# Computed Debye temperature, Young's modulus and Poisson's ratio for crystals of four elements

Using MACE with MACE-MPA-0, the Debye temperature, Young's modulus and Poisson's ratio were calculated for 9 crystals of four elements, and the results are collected below.

| crystal | structure | elastic Debye temperature (K) | Young's modulus (GPa) | Poisson's ratio |
|---|---|---|---|---|
| TiNbMoSi6 | P2 | 713.86 | 356 | 0.228 |
| HfSiGe2O8 | P-1 | 673.11 | 321 | 0.253 |
| Zn4SiGe3O12 | R3 | 636.47 | 257 | 0.278 |
| Zr3HfNbN5 | Imm2 | 521.11 | 288 | 0.319 |
| ZrTaSi2Ge2 | C2 | 473.79 | 265 | 0.241 |
| MnFe2Ni7Pd2 | Pmm2 | 455.47 | 231 | 0.292 |
| Na2NbBiO6 | R-3 | 418.16 | 130 | 0.317 |
| Zr2TiNiSi4 | Pm | 357.98 | 104 | 0.365 |
| Y2GaInS6 | P-6m2 | 238.61 | 45 | 0.390 |

Of all entries, the Young's modulus is highest for TiNbMoSi6, at 356 GPa, and lowest for Y2GaInS6, at 45 GPa. Crystals with a higher Young's modulus tend to have a higher Debye temperature as well. The tendency does not hold for Zr3HfNbN5 and Zn4SiGe3O12. Although Zr3HfNbN5 has a higher Young's modulus (288 GPa, against 257 GPa for Zn4SiGe3O12), its Debye temperature of 521.11 K is lower than the 636.47 K of Zn4SiGe3O12.